## Shear modulus and band gap of crystals that contain tellurium

We calculated shear modulus and band gap for 13 crystals that contain tellurium with LDA, using CP2K 2026.2. The table gives the results.

| crystal | structure | shear modulus (GPa) | band gap (eV) |
|---|---|---|---|
| SbTe | P-3m1 | 29 | 0.000 |
| ZrSnTe | P4/nmm | 64 | 0.000 |
| ZrTe | WC type | 65 | 0.000 |
| Ge2Sn4Te3Se3 | P2/m | 38 | 0.000 |
| Tl2Te5 | I4/m | 14 | 0.000 |
| Hg4Te3S | P-43m | 12 | 0.000 |
| GeSn2TeSe3 | Cm | 18 | 0.000 |
| BiSbTeSe2 | P2/m | 28 | 0.161 |
| Zn2TeS | R3m | 30 | 0.218 |
| Sb2Te2S | R3m | 29 | 0.250 |
| Cd4Te3Se | Amm2 | 15 | 0.288 |
| CdTe | zinc blende | 15 | 0.681 |
| Ca4TeSe3 | Pm-3m | 36 | 1.617 |

The shear modulus varies without clear regard to the band gap. The highest shear modulus is found for ZrTe and the lowest shear modulus for Hg4Te3S, at 65 GPa and 12 GPa.